## Calculated maximum atomic spin moment and density of states near the Fermi level for crystals of three elements

The table below gives the maximum atomic spin moment and density of states near the Fermi level of 6 crystals of three elements, as calculated with LDA in PySCF. The crystal structures had been relaxed with PBE before these calculations were made.

<table>
<tr><th>crystal</th><th>structure</th><th>max. spin moment of an atom (μB)</th><th>DOS within 0.2 eV of the Fermi level (states/eV per atom)</th></tr>
<tr><td>TiNbN2</td><td>P-6m2</td><td>0.0</td><td>0.6</td></tr>
<tr><td>MnNiP</td><td>P-62m</td><td>2.6</td><td>0.7</td></tr>
<tr><td>CoAgO2</td><td>P4/mmm</td><td>2.6</td><td>1.1</td></tr>
<tr><td>Cr3Co3Bi2</td><td>P-6m2</td><td>1.0</td><td>1.1</td></tr>
<tr><td>SmAuSi</td><td>P4/nmm</td><td>6.0</td><td>2.0</td></tr>
<tr><td>SmRuSi</td><td>P4/nmm</td><td>6.2</td><td>2.3</td></tr>
</table>

Of all crystals listed, SmRuSi has the highest density of states near the Fermi level, at 2.3 states/eV per atom, and TiNbN2 the lowest, at 0.6 states/eV per atom. A tendency can be seen for the density of states near the Fermi level to be higher where the maximum atomic spin moment is larger. Against this tendency, MnNiP has a larger maximum atomic spin moment than Cr3Co3Bi2 (2.6 μB against 1.0 μB) and still a lower density of states near the Fermi level (0.7 states/eV per atom against 1.1 states/eV per atom).